Calculated minimum direct gaps for crystals of two elements

The table below lists minimum direct gaps for 16 crystals of two elements, calculated with HSE06@PBE in GPAW 26.7.0. Before these calculations, the structures were relaxed with PBE+D3(BJ), which is not the method used here. Mean atomic masses follow from the formulas alone and are not part of the computed results.

```
crystal            minimum direct gap (eV)  mean atomic mass (u)
SbI3 (R-3)                           2.578                 125.6
CdI2 (P-3m1)                         3.136                 122.1
AgI (P6_3mc)                         2.402                 117.4
WSe2 (P6_3/mmc)                      2.106                 113.9
CdBr2 (P-3m1)                        3.890                  90.7
SbBr3 (R-3)                          3.013                  90.4
BiCl3 (P-31m)                        3.900                  78.8
CdS (wurtzite)                       2.082                  72.2
ZrS2 (P4_2/nmc)                      1.983                  51.8
BiF5 (I4/m)                          4.181                  50.7
As2S3 (P-1)                          2.647                  49.2
ZrCl4 (P2/c)                         5.216                  46.6
ZrO2 (CdI2 type)                     6.392                  41.1
Nb2O5 (C2/m)                         4.865                  38.0
MgCl2 (R-3m)                         6.933                  31.7
MgCl2 (CdI2 type)                    6.944                  31.7
```

Of all entries, MgCl2 (CdI2 type) has the largest minimum direct gap (6.944 eV) and ZrS2 the smallest (1.983 eV). In general, the mean atomic mass is lower where the minimum direct gap is larger. One departure from this concerns CdI2 and ZrS2. Although the minimum direct gap of CdI2 is larger, at 3.136 eV against 1.983 eV, its mean atomic mass is higher, at 122.1 u against 51.8 u. BiCl3 and As2S3 form a further pair that does not follow the tendency. For BiCl3 the minimum direct gap is 3.900 eV and for As2S3 it is 2.647 eV, so the minimum direct gap of BiCl3 is larger. The mean atomic mass of BiCl3, 78.8 u, is still higher than that of As2S3, 49.2 u. With a minimum direct gap of 2.106 eV, WSe2 is close to CdS (2.082 eV). The mean atomic mass of the two is nonetheless quite different, 113.9 u for WSe2 and 72.2 u for CdS. Of the crystals listed, 4 contain chlorine. Their mean minimum direct gap is 5.748 eV, while that of the others is 3.273 eV.